## Volume per atom, density and formation energy of crystals that contain selenium

We calculated the volume per atom, density and formation energy of 19 crystals that contain selenium with PBE, using the unnamed plane-wave code, and the results are collected in the table. The mean atomic mass is not a calculated result. It follows directly from the formula.

```
crystal        structure  volume per atom (Å³)  mean atomic mass (u)  density (g/cm³)  formation energy (eV/atom)
Li2GeSe3              Cc                 24.38                  53.9             3.67                      -0.794
TiSe2O6           P2_1/c                 15.13                  33.5             3.68                      -1.513
In8TeSeS6             Cm                 27.89                  82.3             4.90                      -0.468
Zn4Cd4TeSe3S4         Pm                 25.39                  75.2             4.92                      -0.639
FeCu2Se3           P-6m2                 20.69                  70.0             5.62                      -0.026
Cu3SbSe4           I-42m                 23.40                  78.5             5.57                      -0.181
In2Tl2CdAs4Se        R3m                 30.70                 112.9             6.11                      -0.154
Zn3CdTe2Se2         Fmm2                 27.95                  90.2             5.36                      -0.550
CdSnTeSe             R3m                 28.19                 109.4             6.45                      -0.358
Ti2SeS              Imm2                 16.07                  51.7             5.34                      -1.290
Tl4CdAs4Se           R3m                 31.77                 130.9             6.84                      -0.013
Nb2SeS             P-6m2                 16.76                  74.2             7.35                      -0.766
SnPb2Se3           P-3m1                 29.32                 128.3             7.27                      -0.522
CdPbSe2             R-3m                 26.64                 119.4             7.44                      -0.523
La2TiAlSe6        P4/mmm                 24.39                  82.6             5.63                      -1.211
Li2Sb2SeS3            Pm                 22.85                  54.1             3.93                      -0.643
Nb2Se3            P2_1/m                 20.60                  84.5             6.82                      -0.867
Zn3PbTe2SeS           Cm                 28.24                  96.2             5.66                      -0.460
Mg2CdHgSe4          Pmm2                 28.50                  84.7             4.94                      -0.829
```

The largest volume per atom in the table belongs to Tl4CdAs4Se, at 31.77 Å³, and the smallest to TiSe2O6, at 15.13 Å³. There is a tendency here: where the mean atomic mass is higher, the volume per atom is mostly larger as well. CdPbSe2 does not fit this tendency: its mean atomic mass is higher than that of Mg2CdHgSe4 (119.4 u against 84.7 u), yet its volume per atom is smaller (26.64 Å³ against 28.50 Å³). Another case runs against the tendency. Nb2Se3 has a higher mean atomic mass than Li2GeSe3, 84.5 u compared with 53.9 u, but its volume per atom of 20.60 Å³ is smaller than the 24.38 Å³ found for Li2GeSe3. The mean volume per atom is 18.53 Å³ for the 3 crystals that contain titanium and 25.83 Å³ for all the others. A close match in mean atomic mass does not guarantee one in volume per atom. Nb2Se3 and Mg2CdHgSe4, at 84.5 u and 84.7 u, have volumes per atom of 20.60 Å³ and 28.50 Å³.

It is usual for PBE to give slightly larger volumes than measured. The densities are then slightly too low.